Using GPAW and r2SCAN, we obtained the gap between filled and empty levels and maximum atomic spin moment of 6 point defects in crystals that contain boron, listed in the table that follows. Structural relaxation was carried out separately, with PBE, ahead of these calculations.

| crystal | crystal structure | defect | gap between filled and empty levels (eV) | max. spin moment of an atom (μB) |
|---|---|---|---|---|
| GaBP2 | R3m | Cu interstitial, +1% biaxial strain in the (0001) plane, cell of 29 atoms | 0.0 | 0.05 |
| Ga3BAs4 | P-43m | H interstitial, cell of 33 atoms | 0.2 | 0.26 |
| KBe2BO3F2 | R32 | K vacancy, cell of 35 atoms | 0.0 | 0.09 |
| BP | – | Ge-doped, sheet, cell of 32 atoms | 0.1 | 0.07 |
| BN | I-4m2 | B vacancy, −2% biaxial strain in the (001) plane, cell of 31 atoms | 0.7 | 0.26 |
| B6P | R-3m | P vacancy, cell of 27 atoms | 0.4 | 0.27 |

The P vacancy in B6P has the largest maximum atomic spin moment in the table, at 0.27 μB, and the Cu interstitial in GaBP2 has the smallest maximum atomic spin moment, at 0.05 μB. Crystals with a larger maximum atomic spin moment tend to have a larger gap between filled and empty levels as well, though not necessarily without exceptions. Compare the K vacancy in KBe2BO3F2 and Ge-doped BP. The K vacancy in KBe2BO3F2 has the larger maximum atomic spin moment, 0.09 μB against 0.07 μB, yet the gap between filled and empty levels of the K vacancy in KBe2BO3F2, at 0.0 eV, is smaller than the 0.1 eV of Ge-doped BP.